# Calculated mean nearest-neighbour distance, formation energy and density for crystals that contain germanium

Here are 12 crystals that contain germanium. The columns show mean nearest-neighbour distance, formation energy and density. These are calculated values. The method is LAK, and the program is VASP. The mean atomic mass is not a calculated result. It follows from the formula.

```
crystal	structure	mean nearest-neighbour distance (Å)	mean atomic mass (u)	formation energy (eV/atom)	density (g/cm³)
GeC7	P-43m	1.6637	19.59	0.771	4.4
GeSnC2	P-4m2	2.0774	53.84	0.617	6.2
Ge3C	P3m1	2.1732	57.48	0.584	5.3
Si4GeC	P3m1	2.1947	32.83	0.392	3.1
Si3Ge4Sn2C	R3m	2.3835	62.42	0.306	4.6
SiGeSn2	P3m1	2.6645	84.53	0.135	4.8
Si2GeC3	P3m1	1.8182	27.47	0.122	4.0
SiGe2	P-3m1	2.4258	57.78	0.026	4.2
Si5Ge	I-4m2	2.3786	35.51	0.017	2.8
W4Si5Ge3	Cm	2.6096	91.14	-0.024	10.7
MgGeN2	R3m	1.8932	31.24	-0.533	4.2
ZrHf2GeO8	P-42m	1.9686	54.07	-3.397	8.2
```

- Compare the mean atomic mass with the mean nearest-neighbour distance. Crystals with a higher mean atomic mass mostly have a larger mean nearest-neighbour distance too. This is a tendency, not a rule.
- ZrHf2GeO8 and Si4GeC break this trend. ZrHf2GeO8 has the higher mean atomic mass of the two, 54.07 u against 32.83 u. Yet its mean nearest-neighbour distance is smaller: 1.9686 Å against 2.1947 Å.
- Among these crystals, SiGeSn2 has the largest mean nearest-neighbour distance. GeC7 has the smallest one.